## Crystals of the CdI2 type and their calculated density of states near the Fermi level, lattice parameter a and Fermi velocity

This table reports calculated density of states near the Fermi level, lattice parameter a and Fermi velocity for 17 crystals of the CdI2 type. The calculations used PBE in VASP.

```
crystal  DOS within 0.2 eV of the Fermi level (states/eV per atom)  a (Å)  mean Fermi velocity (×10⁵ m/s)
CaSi2                                                         0.18  3.893                             6.4
MgSi2                                                         0.20  3.706                             8.7
SrSi2                                                         0.21  3.985                             6.1
Cu2Au                                                         0.30  2.782                            10.7
InCu2                                                         0.32  2.993                            10.1
NbW2                                                          0.45  4.556                             7.8
TaW2                                                          0.45  4.553                             7.2
Al2Co                                                         0.60  2.785                             4.6
Co2Cu                                                         0.72  2.505                             3.9
FeCo2                                                         1.00  2.507                             3.1
Fe2Pt                                                         1.01  2.760                             3.1
Co2Rh                                                         1.25  2.607                             3.2
Ni2Cu                                                         1.38  2.505                             2.4
Ni2Pt                                                         1.59  2.662                             2.8
Ni2Pd                                                         1.69  2.640                             2.5
PdPt2                                                         1.90  2.791                             3.4
Pt2Rh                                                         1.92  2.778                             3.5
```

For MgSi2 3.706 Å, CaSi2 3.893 Å, SrSi2 3.985 Å, which differ only in one element taken down a group, the lattice parameter a grows steadily. A larger lattice parameter a generally goes with a higher Fermi velocity in this set.

The tendency does not hold for SrSi2 relative to Cu2Au: with 3.985 Å against 2.782 Å, SrSi2 has the larger lattice parameter a, but its Fermi velocity of 6.1 ×10⁵ m/s is lower than that of Cu2Au, 10.7 ×10⁵ m/s. Cu2Au (2.782 Å) and Fe2Pt (2.760 Å) are nearly matched in lattice parameter a. Their Fermi velocity, by contrast, is 10.7 ×10⁵ m/s and 3.1 ×10⁵ m/s, respectively.